Calculations with CP2K 2026.2 at the PBE+D4 level yielded the lattice parameter a, density and bulk modulus reported below for 6 crystals with the rock-salt structure.

| crystal | a (Å) | density (g/cm³) | bulk modulus (GPa) |
|---|---|---|---|
| LaBi | 6.596 | 8.05 | 52.6 |
| CdSe | 5.688 | 6.91 | 66.8 |
| LaN | 5.286 | 6.87 | 127.3 |
| LaSb | 6.485 | 6.35 | 57.2 |
| LaAs | 6.146 | 6.12 | 70.5 |
| LaP | 6.009 | 5.20 | 77.7 |

The bulk modulus tends to decrease as the lattice parameter a increases, so that crystals whose lattice parameter a is larger mostly show a lower bulk modulus. Not all pairs follow the trend. For LaAs, the lattice parameter a is larger than for CdSe (6.146 Å against 5.688 Å), while the bulk modulus of LaAs (70.5 GPa) is higher than that of CdSe (66.8 GPa). The bulk modulus ranges from 52.6 GPa for LaBi to 127.3 GPa for LaN. In the series LaN 127.3 GPa, LaP 77.7 GPa, LaAs 70.5 GPa, LaSb 57.2 GPa, LaBi 52.6 GPa, in which a single element is replaced by the next one down its group, the bulk modulus decreases at each step.